### Data on films with (010) faces: minimum direct gap, ionisation energy and electron affinity

The table below lists the minimum direct gap, ionisation energy and electron affinity of 7 films with (010) faces, all calculated with AM05 in SIESTA. The calculations start from structures that had already been relaxed with PBEsol.

```
crystal,crystal structure,film,minimum direct gap (eV),ionisation energy (eV),electron affinity (eV)
In3SbP2(010),Imm2,19.4 Å,0.48,4.45,3.98
TaAlO4(010),Pbcn,16.9 Å,3.19,6.89,3.74
BaAg2SnSe4(010),I222,7.4 Å,1.47,5.19,3.72
TaNbO5(010),Cm,5.8 Å,2.42,5.92,3.64
CdHg2Te3(010),Imm2,6.9 Å,1.39,4.96,3.56
SnPb2TeSe2(010),Imm2,12.4 Å,0.76,4.22,3.47
SrCaCd4Sb4(010),C2/m,9.4 Å,0.87,3.82,2.95
```

There is a general tendency for the ionisation energy to be higher in crystals whose minimum direct gap is larger. SrCaCd4Sb4(010) and In3SbP2(010) go against this: SrCaCd4Sb4(010) has the larger minimum direct gap of the two (0.87 eV against 0.48 eV), yet its ionisation energy is lower (3.82 eV against 4.45 eV). The minimum direct gap is largest for TaAlO4(010), at 3.19 eV, and smallest for In3SbP2(010), at 0.48 eV.